**Table of minimum direct gaps for crystals of two elements**

For 9 crystals of two elements, minimum direct gaps were computed at the PBE level with CP2K, as listed below. All geometries come from a prior relaxation with rev-vdW-DF2. The mean atomic mass is derived from the composition alone, not from the calculations.

```
crystal   structure  minimum direct gap (eV)  mean atomic mass (u)
Sn2S3          Pnma                    0.521                    67
GeF2           Pnma                    4.438                    37
PtS2      CdI2 type                    0.706                    86
GeF2         rutile                    3.080                    37
GeF2     P2_12_12_1                    4.412                    37
MoTe2      P6_3/mmc                    1.028                   117
GeF2       fluorite                    4.115                    37
GeSe           Pnma                    0.895                    76
GeSe       wurtzite                    1.177                    76
```

Where the mean atomic mass is higher, the minimum direct gap is usually smaller. Compare MoTe2 with Sn2S3: mean atomic mass 117 u and 67 u, minimum direct gap 1.028 eV and 0.521 eV. Here the higher mean atomic mass comes with the larger minimum direct gap. Mean minimum direct gap: 4.011 eV for the 4 entries that contain fluorine, 0.865 eV for the rest. The minimum direct gap ranges from 0.521 eV for Sn2S3 to 4.438 eV for GeF2 (Pnma).